Listed below are formation energy, bulk modulus and maximum zone-centre phonon frequency without LO shift of 10 crystals that contain zirconium. Every value was calculated with PBEsol using the unnamed plane-wave code.

| crystal | formation energy (eV/atom) | bulk modulus (GPa) | max. phonon at Γ, no LO shift (cm⁻¹) |
|---|---|---|---|
| ZrHfW2O8 (P2/m) | -2.53 | 232.17 | 734 |
| ZrTi5N6 (C2/m) | -1.89 | 287.99 | 631 |
| ZrHf2NbN4 (I-4m2) | -1.72 | 290.19 | 552 |
| Zr3Ta5N8 (Amm2) | -1.46 | 322.43 | 671 |
| ZrNb3N4 (P-6m2) | -1.45 | 319.81 | 656 |
| ZrTiCo2Sb2 (P-4m2) | -0.75 | 152.47 | 266 |
| ZrTiSi2Ge2 (F222) | -0.58 | 134.16 | 387 |
| Zr3Mo3C2N4 (P-3m1) | -0.50 | 274.04 | 612 |
| ZrMnIrGe (F-43m) | -0.43 | 217.74 | 226 |
| ZrW3N4 (Pm-3m) | -0.41 | 353.79 | 531 |

Looking at the maximum zone-centre phonon frequency without LO shift alone, the range runs from 226 cm⁻¹ for ZrMnIrGe to 734 cm⁻¹ for ZrHfW2O8. In most cases, the formation energy is lower where the maximum zone-centre phonon frequency without LO shift is higher. Against the trend, the formation energy of Zr3Ta5N8 (-1.46 eV/atom) is higher than that of ZrTi5N6 (-1.89 eV/atom), even though the maximum zone-centre phonon frequency without LO shift of Zr3Ta5N8 is higher, 671 cm⁻¹ against 631 cm⁻¹. Comparing ZrNb3N4 with ZrHf2NbN4 gives a further exception: the maximum zone-centre phonon frequency without LO shift is higher for ZrNb3N4 (656 cm⁻¹) than for ZrHf2NbN4 (552 cm⁻¹), but the formation energy is higher for ZrNb3N4 (-1.45 eV/atom) than for ZrHf2NbN4 (-1.72 eV/atom). Taking the 6 crystals that contain nitrogen as one group, their mean maximum zone-centre phonon frequency without LO shift is 609 cm⁻¹, against 403 cm⁻¹ for the rest.